### Table of point defects in crystals that contain manganese with computed distance to the site's neighbours, maximum atomic spin moment and change in volume per atom

For 7 point defects in crystals that contain manganese, we calculated distance to the site's neighbours, maximum atomic spin moment and change in volume per atom with PBEsol as implemented in VASP, and the results are collected below.

| crystal | crystal structure | defect | mean distance to neighbours (Å) | max. spin moment of an atom (μB) | change in volume (%) |
|---|---|---|---|---|---|
| LaMn2Si2 | I4/mmm | 10% Sb, −1.5% biaxial strain in the (001) plane | 2.51 | 1.852 | 1.946 |
| MnNi3 | Cu3Au type | 4.17% Al | 2.51 | 3.107 | 0.953 |
| TaMnFe4 | P6_3mc | 25% Hf | 2.78 | 3.118 | 1.146 |
| MnNi | CsCl type | 25% Pt | 2.54 | 3.514 | 6.692 |
| MnPt3 | Cu3Au type | Ga-doped, cell of 32 atoms | 2.75 | 3.668 | 0.125 |
| MnCu2SnS4 | I-42m | 25% Pd | 2.36 | 3.757 | 0.466 |
| MnS | R-3m | Cu-doped, cell of 28 atoms | 2.47 | 4.025 | −1.446 |

For the maximum atomic spin moment, the extremes are Cu-doped MnS (4.025 μB) and LaMn2Si2 with 10% Sb (1.852 μB). If you compare crystals two at a time, the one with the larger change in volume per atom mostly has the smaller maximum atomic spin moment. The tendency does not hold for MnNi with 25% Pt compared with MnNi3 with 4.17% Al. Although the change in volume per atom of MnNi with 25% Pt is larger, at 6.692 % against 0.953 %, its maximum atomic spin moment of 3.514 μB is larger than the 3.107 μB of MnNi3 with 4.17% Al.